The work function and density of states near the Fermi level of 12 films with (11-20) faces were computed with GPAW, using PBEsol, and are shown in the following table. Before these calculations, all structures were relaxed with PBE.

```
crystal         crystal structure                    film  work function (eV)  DOS within 0.2 eV of the Fermi level (states/eV per atom)
Cu(11-20)                     hcp                   5.1 Å                 4.2                                                      0.340
Al(11-20)                     hcp                  15.8 Å                 4.2                                                      0.442
VN(11-20)                 WC type                   8.2 Å                 4.1                                                      0.644
Si2GeC(11-20)                 R3m                   6.8 Å                 4.5                                                      0.282
GeSn2Pb(11-20)               P3m1                   9.2 Å                 4.0                                                      0.375
Co2PBr(11-20)               P-6m2                   9.8 Å                 4.9                                                      0.930
CuAuSn2(11-20)              P-6m2                   6.5 Å                 4.1                                                      0.443
PbBi2Sb(11-20)                  –  9 Å, Pb at the surface                 3.8                                                      0.611
NbSiC2(11-20)                P3m1                   6.4 Å                 4.1                                                      0.326
YGa2(11-20)                P6/mmm                  10.6 Å                 4.4                                                      0.716
Al3CuPt(11-20)               P3m1                   8.5 Å                 4.7                                                      0.295
TiBeB(11-20)                P-6m2                   8.2 Å                 4.3                                                      0.570
```

Knowing the density of states near the Fermi level of a crystal in this table tells little about its work function.